**Crystals that contain chlorine: calculated effective electron mass and band gap**

The effective electron mass and band gap of 6 crystals that contain chlorine were obtained from r2SCAN+rVV10 calculations performed with VASP and are collected in the table. The calculations were based on structures relaxed in advance with r2SCAN. Unlike the other quantities, the mean atomic mass follows from the composition alone and was not obtained from the calculations.

```
crystal	mean atomic mass (u)	electron mass (mₑ)	band gap (eV)
Cs2SiCl2F4 (I4/mmm)	49	0.5	6.11
K4ZnHgCl8 (Pm)	50	0.9	3.51
Cs2SiCl5F (I4mm)	54	0.7	4.27
Cs2SiCl6 (Fm-3m)	56	0.6	3.82
Rb4ZnHgCl8 (Pm)	64	0.9	3.49
Rb2ICl (P4/mmm)	83	0.3	3.93
```

The effective electron mass and the band gap are found to change in opposite directions in most cases. A departure from this tendency is seen for Cs2SiCl2F4 and Rb2ICl. Although the effective electron mass of Cs2SiCl2F4 (0.5 mₑ) is larger than that of Rb2ICl (0.3 mₑ), its band gap is larger, at 6.11 eV against 3.93 eV.